**Table of Fermi velocity and density of states at the Fermi level for crystals that contain antimony**

The table below lists the Fermi velocity and density of states at the Fermi level of 8 crystals that contain antimony, all calculated with r2SCAN in VASP 6.6.1. Structures were not relaxed in these runs but taken from a prior relaxation with PBE.

```
crystal	mean Fermi velocity (×10⁵ m/s)	DOS at the Fermi level (states/eV per atom)
VWSb2 (P-3m1)	2.355	1.11
GeSb (zinc blende)	4.509	1.10
CrWSb2 (P-3m1)	3.351	0.65
ZnSiSbP (R3m)	4.615	0.52
GeSb (P4/mmm)	12.232	0.50
GeSb (rock salt)	14.707	0.47
GeSb (NiAs type)	8.949	0.40
AuSbS2 (C2/m)	7.891	0.20
```

The Fermi velocity and the density of states at the Fermi level run roughly against each other in this table, in that a higher Fermi velocity usually comes with a lower density of states at the Fermi level. One exception is GeSb (P4/mmm) against AuSbS2: GeSb (P4/mmm) has the higher Fermi velocity (12.232 ×10⁵ m/s against 7.891 ×10⁵ m/s), yet its density of states at the Fermi level is higher, at 0.50 states/eV per atom compared with 0.20 states/eV per atom. In this set, VWSb2 has the lowest Fermi velocity, at 2.355 ×10⁵ m/s, and GeSb (rock salt) the highest Fermi velocity, at 14.707 ×10⁵ m/s. Of the crystals in the table, 4 contain germanium. Their mean Fermi velocity is 10.099 ×10⁵ m/s, while that of the others is 4.553 ×10⁵ m/s.